This table covers 11 crystals of space group F-43m. For each, it gives the net spin moment per atom and density of states near the Fermi level. We calculated them with r2SCAN in VASP 6.6.1.

```
crystal    net moment per atom (μB)  DOS within 0.2 eV of the Fermi level (states/eV per atom)
Co2NiSn                       0.906                                                       1.32
VInAgF6                       0.111                                                       0.90
SrCaZrVO6                     0.100                                                       0.32
CoNi2Mo                       0.453                                                       0.84
BaSrHfVO6                     0.100                                                       0.35
TiCo4W                        1.113                                                       0.73
TiNbCo4                       0.890                                                       1.09
VTlAgF6                       0.111                                                       0.92
NbCo4W                        1.244                                                       0.91
SrMgZrVO6                     0.100                                                       0.28
BaSrZrVO6                     0.100                                                       0.35
```

The net spin moment per atom and the density of states near the Fermi level tend to rise together. A larger net spin moment per atom usually goes with a higher density of states near the Fermi level. TiCo4W and VTlAgF6 break the pattern. The net spin moment per atom is 1.113 μB for TiCo4W and 0.111 μB for VTlAgF6. The density of states near the Fermi level is 0.73 states/eV per atom for TiCo4W and 0.92 states/eV per atom for VTlAgF6, so that of TiCo4W is lower. We can split the table in two. The 4 crystals that contain strontium average 0.33 states/eV per atom in density of states near the Fermi level. The others average 0.96 states/eV per atom.